Calculated band gap, Poisson's ratio and formation energy for crystals that contain nickel

The band gap, Poisson's ratio and formation energy shown for the following 7 crystals that contain nickel were obtained by calculation, with vdW-DF-cx as the method and SIESTA as the code. Mean atomic masses are derived from the formulas and are not outputs of the calculations.

| crystal | band gap (eV) | mean atomic mass (u) | Poisson's ratio | formation energy (eV/atom) |
|---|---|---|---|---|
| NiCl2 (R-3m) | 0.8 | 43 | 0.26 | −0.844 |
| HfNiSi (half-Heusler) | 0.8 | 88 | 0.26 | −0.821 |
| Zn2NiCu (Pmmm) | 0.0 | 63 | 0.38 | −0.206 |
| HfNiGe (half-Heusler) | 0.6 | 103 | 0.27 | −0.755 |
| Li2InNi (F-43m) | 0.0 | 47 | 0.30 | −0.145 |
| NiCl2 (CdI2 type) | 0.8 | 43 | 0.25 | −0.846 |
| Ni2AgSn (Heusler) | 0.0 | 86 | 0.39 | −0.026 |

Crystals with a higher formation energy tend to have a higher Poisson's ratio as well. One exception is Li2InNi. Its formation energy of −0.145 eV/atom is higher than the −0.206 eV/atom of Zn2NiCu, but its Poisson's ratio, 0.30, is lower than that of Zn2NiCu, 0.38.